### Calculated work function and surface energy for films with (11-20) faces that contain carbon

Listed below are the work function and surface energy of 10 films with (11-20) faces that contain carbon. All values were calculated with PBE using VASP.

```
crystal	crystal structure	film	work function (eV)	surface energy (J/m²)
Zr2CN(11-20)	R-3m	6.6 Å	3.21	2.919
HfNbCN(11-20)	R3m	9.6 Å	3.34	2.755
Ti4CN3(11-20)	R-3m	6.0 Å	3.54	2.885
WMoC(11-20)	R3m	6.0 Å	4.06	3.220
NbWCN(11-20)	P3m1	7.4 Å	4.32	3.165
GeC(11-20)	R-3m	9.8 Å	4.50	1.308
SiGe4C3(11-20)	P3m1	5.0 Å	4.50	0.771
GeSiC2(11-20)	R3m	7.9 Å	4.65	1.809
WC(11-20)	WC type	7.3 Å	4.66	3.742
Si5C3(11-20)	R3m	7.9 Å	4.74	1.395
```

Sorting by the work function does not bring the surface energy into any recognisable order.